For 13 films with (110) faces that contain antimony, the minimum direct gap, electron affinity and ionisation energy were calculated at the r2SCAN level in VASP. The results are tabulated below. The structures were not relaxed in these runs. They had been relaxed earlier with PBEsol.

```
crystal            crystal structure                     film  minimum direct gap (eV)  electron affinity (eV)  ionisation energy (eV)
Al2SbAs(110)                       –   9 Å, As at the surface                    1.256                     4.2                    5.24
AlSb(110)                zinc blende                   10.9 Å                    1.408                     4.4                    5.07
GaSb(110)                zinc blende                    4.3 Å                    1.523                     3.9                    5.00
ZnSnSbAs(110)                      –   9 Å, As at the surface                    0.863                     4.5                    4.93
In2SbAs(110)                       –   9 Å, As at the surface                    0.900                     4.0                    4.92
Be5Sn5Sb6As4(110)                  –  11 Å, As at the surface                    0.433                     4.7                    4.83
InSb(110)                          –   9 Å, Sb at the surface                    1.139                     3.8                    4.74
In3SbAs2(110)                      –  13 Å, Sb at the surface                    0.657                     4.0                    4.68
In5Sb2As3(110)                     –  11 Å, Sb at the surface                    0.759                     4.0                    4.66
In2SbP(110)                        –   8 Å, Sb at the surface                    0.912                     3.7                    4.43
In5Bi2Sb3(110)                     –  12 Å, Bi at the surface                    0.787                     3.6                    4.33
LuNiSb(110)             half-Heusler                    4.4 Å                    0.246                     3.3                    3.52
LiMgSb(110)             half-Heusler                    6.7 Å                    0.552                     2.6                    3.14
```

In most cases, the crystals with the higher ionisation energy also showed the larger minimum direct gap. Against the tendency, Be5Sn5Sb6As4(110) shows a higher ionisation energy than In2SbP(110) (4.83 eV vs. 4.43 eV), while its minimum direct gap is smaller (0.433 eV vs. 0.912 eV). GaSb(110) and ZnSnSbAs(110) had nearly the same ionisation energy (5.00 eV and 4.93 eV) but clearly different minimum direct gap: 1.523 eV against 0.863 eV. The minimum direct gap ranged from 0.246 eV for LuNiSb(110) to 1.523 eV for GaSb(110).